Films that contain zirconium: surface energy and mean nearest-neighbour distance

Calculations with PET-OMAD-S in UPET 0.3.1 provided the surface energy and mean nearest-neighbour distance of 9 films that contain zirconium, which are summarized in the table below.

| crystal | crystal structure | film | surface energy (J/m²) | mean nearest-neighbour distance (Å) |
|---|---|---|---|---|
| ZrN(110) | rock salt | 8.1 Å | 2.841 | 2.18 |
| Sr2ZrTiO6(100) | I4/m | 8.4 Å | 1.115 | 2.04 |
| ZrNi(010) | Cmcm | 9.9 Å | 1.433 | 2.59 |
| ZrHf5N6(100) | C2/m | 9.7 Å | 2.821 | 2.18 |
| ZrHfC2(100) | P4/nmm | 9.8 Å | 3.504 | 2.21 |
| ZrTi2N3(010) | Immm | 6.6 Å | 1.332 | 2.10 |
| ZrPtSi2(100) | Pmn2_1 | 8.1 Å | 1.400 | 2.52 |
| ZrTa2N3(10-10) | P-62m | 4.6 Å | 2.964 | 1.98 |
| ZrHfSi4(010) | Amm2 | 7.4 Å | 1.985 | 2.51 |

No clear connection between the surface energy and the mean nearest-neighbour distance can be seen in these data. The mean nearest-neighbour distance ranges from 1.98 Å for ZrTa2N3(10-10) to 2.59 Å for ZrNi(010).